For 8 crystals that contain carbon, the density, minimum direct gap, mean nearest-neighbour distance and formation energy were calculated with PBEsol in GPAW 26.7.0 and collected in the table below.

```
crystal          density (g/cm³)  minimum direct gap (eV)  mean nearest-neighbour distance (Å)  formation energy (eV/atom)
K2SrC2O6 (R-3m)             2.92                    3.935                                 1.68                     -2.0659
CO2 (Ima2)                  2.65                    7.160                                 1.38                     -0.9668
CO2 (P6_222)                3.02                    6.380                                 1.39                     -0.7223
KAsCO (R3m)                 2.14                    3.126                                 1.76                     -0.4396
Si7GeC8 (F-43m)             3.58                    1.333                                 1.89                     -0.1645
HfSi3C4 (P-4m2)             5.53                    0.823                                 1.94                     -0.0669
Cs2PtC2 (P-3m1)             5.72                    1.252                                 2.21                     -0.0421
Si3GeC2 (C2)                3.78                    0.363                                 1.99                      0.1177
```

Crystals with a larger minimum direct gap tended to have a smaller mean nearest-neighbour distance. The tendency did not hold for Cs2PtC2 and HfSi3C4. With a larger minimum direct gap (1.252 eV against 0.823 eV), Cs2PtC2 nevertheless had the larger mean nearest-neighbour distance of the two (2.21 Å against 1.94 Å). No crystal in the table exceeded Cs2PtC2 in mean nearest-neighbour distance, which came to 2.21 Å, and none fell below CO2 (Ima2), at 1.38 Å.